Below are the elastic constant C11 and elastic constant C33 of 9 crystals of space group R3 that contain oxygen. They were calculated with SevenNet-0. The program was SevenNet. The formula of each crystal gives its mean atomic mass. No calculation is involved in that value.

```
crystal,C11 (GPa),C33 (GPa),mean atomic mass (u)
HfZn2SiO6,394.15,289.6,43
HfZn2GeO6,334.16,266.0,48
HfZn2SnO6,285.93,232.1,52
V3AlO6,248.12,245.5,28
HfZn2PbO6,234.26,192.5,61
Ti2AlBiO6,232.16,198.6,43
Li2NbAsO6,192.98,93.7,28
Li4TaNb2BiO12,162.19,185.7,40
NaH6SeO6F,56.80,60.6,15
```

The elastic constant C11 ranges from 56.80 GPa for NaH6SeO6F to 394.15 GPa for HfZn2SiO6. Crystals with a higher elastic constant C33 mostly have a higher elastic constant C11 as well. Compare V3AlO6 with HfZn2SnO6. The elastic constant C33 is higher for V3AlO6 (245.5 GPa against 232.1 GPa). The elastic constant C11 is lower for V3AlO6 (248.12 GPa against 285.93 GPa). This runs against the tendency. In the series HfZn2SiO6 394.15 GPa, HfZn2GeO6 334.16 GPa, HfZn2SnO6 285.93 GPa, HfZn2PbO6 234.26 GPa, one element is replaced by the next one down its group. The elastic constant C11 decreases with each step.